## Calculated electron affinity and minimum direct gap for single layers

Calculated with MS2 in GPAW 26.7.0: electron affinity and minimum direct gap of 9 single layers. The crystal structures were relaxed beforehand with r2SCAN.

| crystal | electron affinity (eV) | minimum direct gap (eV) |
|---|---|---|
| MoSeS | 4.28 | 1.509 |
| WSeS | 3.87 | 1.668 |
| MgI2 | 2.50 | 4.648 |
| CaH2O2 | 0.94 | 4.188 |
| WMoSe4 | 3.95 | 1.459 |
| ZnH2O2 | 1.35 | 2.582 |
| ZnI2 | 4.01 | 2.599 |
| SnO | 2.57 | 3.411 |
| CdI2 | 3.76 | 3.016 |

4.28 eV for MoSeS is the largest electron affinity listed. The smallest is 0.94 eV, for CaH2O2. Mostly, the minimum direct gap is smaller in crystals whose electron affinity is larger.

Against the trend, ZnI2 has a larger electron affinity than WSeS, 4.01 eV against 3.87 eV, and a minimum direct gap that is larger, 2.599 eV against 1.668 eV. Also against the tendency: SnO has a larger electron affinity than ZnH2O2 (2.57 eV and 1.35 eV), while its minimum direct gap is larger (3.411 eV and 2.582 eV). Averaged over the 3 crystals that contain oxygen, the electron affinity comes to 1.62 eV. Over the others it comes to 3.73 eV.